### A comparison of minimum direct gap, volume per atom and density across crystals that contain magnesium

This table summarises the minimum direct gap, volume per atom and density of 12 crystals that contain magnesium. The values are not measured but were calculated with r2SCAN in the unnamed code. Of the quantities listed, only the mean atomic mass is independent of the calculations, since it is fixed by the formula.

```
crystal             minimum direct gap (eV)  volume per atom (Å³)  mean atomic mass (u)  density (g/cm³)
MgO (CsCl type)                        4.54                   9.0                  20.2              3.7
MgCo2O4 (spinel)                       1.78                   9.4                  29.5              5.2
MgZn4O5 (C2/m)                         2.41                   9.6                  36.6              6.3
Mg2ZnCdO4 (C2/m)                       2.07                  10.5                  36.3              5.7
ScAlMgO4 (R3m)                         5.14                  10.7                  22.9              3.5
MgCdO2 (R-3m)                          2.51                  11.2                  42.2              6.3
Mg3Zn2CdO6 (P3m1)                      1.24                  12.5                  34.3              4.6
MgCd3O4 (Cm)                           0.74                  15.1                  53.2              5.9
MgZn3S4 (R-3m)                         0.99                  16.6                  43.6              4.4
Mg2ZnCd4S7 (R-3m)                      1.07                  18.9                  56.3              4.9
MgZn3Cd2Se6 (P31m)                     1.64                  25.3                  76.6              5.0
MgInAgSe3 (Cm)                         0.71                  27.5                  80.7              4.9
```

- A higher mean atomic mass is, for the most part, accompanied by a smaller minimum direct gap.
- One departure concerns MgCdO2 and MgCo2O4. With a mean atomic mass of 42.2 u, MgCdO2 exceeds MgCo2O4 (29.5 u), while its minimum direct gap, at 2.51 eV, is larger than that of MgCo2O4, at 1.78 eV.
- A similar exception is presented by MgZn3Cd2Se6 and MgZn3S4. Of the two, MgZn3Cd2Se6 has the higher mean atomic mass (76.6 u and 43.6 u, respectively), while its minimum direct gap of 1.64 eV is nonetheless larger than the value of 0.99 eV obtained for MgZn3S4.
- Of the crystals in the table, 8 contain oxygen. Their mean minimum direct gap is 2.55 eV, while that of the remaining crystals is 1.10 eV.
- At the extremes of the table are ScAlMgO4, whose minimum direct gap of 5.14 eV is the largest minimum direct gap listed, and MgInAgSe3, whose minimum direct gap of 0.71 eV is the smallest minimum direct gap.